## Volume per atom and degree of spin polarisation near the Fermi level of crystals of space group P3m1

Each row of the table is one of 6 crystals of space group P3m1, and the columns give the volume per atom and degree of spin polarisation near the Fermi level. These numbers were not measured but calculated, with PBEsol in Quantum ESPRESSO 7.5.

```
crystal     volume per atom (Å³)  degree of spin polarisation (%)
CoRu                      11.975                            10.93
CoNiRu2                   12.070                            22.06
MnFeCoNi                  10.175                            24.71
CoCuPt                    12.563                            62.22
FeGe2Te2Se                22.201                            63.42
Fe3CoAu2                  13.503                            72.71
```

The volume per atom spans a range from 10.175 Å³ for MnFeCoNi up to 22.201 Å³ for FeGe2Te2Se. These are the smallest and largest values in the table. The degree of spin polarisation near the Fermi level and the volume per atom tend to go together here. In most cases, a crystal whose degree of spin polarisation near the Fermi level is higher also has a volume per atom that is larger, although there can be exceptions.

We can see an exception when we compare MnFeCoNi with CoRu. MnFeCoNi has the higher degree of spin polarisation near the Fermi level (24.71 % against 10.93 %), and yet its volume per atom of 10.175 Å³ is smaller than the 11.975 Å³ of CoRu. It is instructive to compare CoCuPt with FeGe2Te2Se. Their degree of spin polarisation near the Fermi level is almost the same (62.22 % and 63.42 %), yet the volume per atom is 12.563 Å³ for CoCuPt and 22.201 Å³ for FeGe2Te2Se.